Calculated outward shift of the neighbours and defect formation energy of copper vacancies in crystals that contain copper

All of the numbers in the following table come from calculations with PET-MAD-S 1.6, run in UPET. They give the outward shift of the neighbours and defect formation energy of 12 copper vacancies in crystals that contain copper.

| crystal | crystal structure | defect | mean outward shift of neighbours (Å) | defect formation energy (eV) |
|---|---|---|---|---|
| Cu3P | P-3c1 | Cu vacancy (next to 9 Cu and 3 P), cell of 23 atoms | -0.08 | -0.1 |
| Cu2GeSe3 | Cc | Cu vacancy (site 1 of 2), cell of 35 atoms | -0.09 | 0.2 |
| TiCu4As2P2 | P4/mmm | Cu vacancy, cell of 35 atoms | -0.13 | 0.5 |
| CdCuAsBr | – | Cu vacancy, sheet, cell of 35 atoms | -0.47 | 0.9 |
| Al3Cu3AgPt5 | P2/m | Cu vacancy (next to 4 Al and 8 Pt), cell of 23 atoms | -0.03 | 1.0 |
| CuPt | P4/mmm | Cu vacancy (next to 12 Cu), cell of 23 atoms | -0.05 | 1.0 |
| Zr2CuOs | P4/mmm | Cu vacancy, cell of 31 atoms | -0.03 | 1.0 |
| Be4CdCu | F-43m | Cu vacancy, cell of 23 atoms | 0.01 | 1.0 |
| AlNiCu | I4mm | Cu vacancy, cell of 26 atoms | -0.02 | 1.1 |
| Cu | I4/mmm | Cu vacancy, −0.8% biaxial strain in the (001) plane, cell of 26 atoms | -0.03 | 1.2 |
| LuCu5 | F-43m | Cu vacancy (16-fold site), cell of 23 atoms | 0.02 | 1.2 |
| Al2Cu | antifluorite | Cu vacancy, cell of 23 atoms | -0.02 | 1.3 |

The defect formation energy and the outward shift of the neighbours generally go up together here: where the defect formation energy is higher, the outward shift of the neighbours is usually larger too. Not every pair follows the trend, however. The Cu vacancy in Cu has a higher defect formation energy than the Cu vacancy in Be4CdCu, with 1.2 eV compared with 1.0 eV, but its outward shift of the neighbours of -0.03 Å is smaller than the 0.01 Å of the Cu vacancy in Be4CdCu. Of all the crystals listed, the Cu vacancy in LuCu5 has the largest outward shift of the neighbours (0.02 Å) and the Cu vacancy in CdCuAsBr the smallest (-0.47 Å).